# The mean nearest-neighbour distance and surface energy of films with (11-20) faces that contain carbon

The following table contains the mean nearest-neighbour distance and surface energy of 13 films with (11-20) faces that contain carbon. None of the values are measured. They were obtained from calculations with PET-OMat-S in UPET.

| crystal | crystal structure | film | mean nearest-neighbour distance (Å) | surface energy (J/m²) |
|---|---|---|---|---|
| CdSiTeC(11-20) | P3m1 | 3.9 Å | 2.0389 | 0.284 |
| ZrHfC2(11-20) | R-3m | 6.6 Å | 2.1720 | 3.106 |
| TaMoCN(11-20) | P3m1 | 7.3 Å | 2.0886 | 2.187 |
| VMnC2(11-20) | P-6m2 | 4.0 Å | 1.9058 | 3.045 |
| Si3SnC4(11-20) | P3m1 | 4.8 Å | 1.8591 | 2.088 |
| Ti3NbAl2C2(11-20) | P3m1 | 6.1 Å | 2.2083 | 2.326 |
| Cs2PtC2(11-20) | P-3m1 | 5.8 Å | 2.1727 | 0.143 |
| Ge3C(11-20) | P3m1 | 5.3 Å | 2.0911 | 0.501 |
| MoC(11-20) | WC type | 4.3 Å | 2.0709 | 3.449 |
| WSiC2(11-20) | R3m | 4.7 Å | 1.8743 | 1.959 |
| In2TeC(11-20) | R3m | 6.0 Å | 2.3497 | 0.472 |
| TaSiC2(11-20) | R3m | 8.0 Å | 1.9125 | 1.881 |
| CrMoCN(11-20) | P3m1 | 8.4 Å | 1.9879 | 2.072 |

The mean nearest-neighbour distance does not follow the surface energy in any evident way here.